# Worked example: maximum zone-centre phonon frequency without LO shift and density for crystals of space group R-3m

Below are 11 crystals of space group R-3m. Their maximum zone-centre phonon frequency without LO shift and density were computed at the MACE-MPA-0 level with MACE 0.3.16. The calculations do not produce the mean atomic mass. That value is fixed by the composition of each crystal.

```
crystal     max. phonon at Γ, no LO shift (cm⁻¹)  mean atomic mass (u)  density (g/cm³)
ZrHfC2                                    685.65                    73            9.450
YSc2Ga2N5                                 587.17                    39            5.681
NiCu5O8                                   536.92                    36            5.845
Ca8ZnSnO10                                510.83                    33            3.950
Li4AlAgPd2                                422.18                    47            5.488
LaZnPO                                    394.46                    63            5.597
NiAgPt2                                   234.72                   139           15.408
Zn2SeS                                    224.49                    60            5.601
CdPb6Se7                                  174.67                   136            7.767
AlInBi2                                   173.92                   140            8.022
Rb5AuSb2                                  164.71                   108            4.344
```

There is a general trend between the mean atomic mass and the maximum zone-centre phonon frequency without LO shift. It is not strict, but a higher mean atomic mass mostly means a lower maximum zone-centre phonon frequency without LO shift. An example against the trend is ZrHfC2 compared with Ca8ZnSnO10. With 73 u against 33 u, ZrHfC2 has the higher mean atomic mass. Its maximum zone-centre phonon frequency without LO shift, however, is higher: 685.65 cm⁻¹ against 510.83 cm⁻¹. Look at the column for the maximum zone-centre phonon frequency without LO shift. Its largest entry, 685.65 cm⁻¹, is that of ZrHfC2. Its smallest entry, 164.71 cm⁻¹, is that of Rb5AuSb2.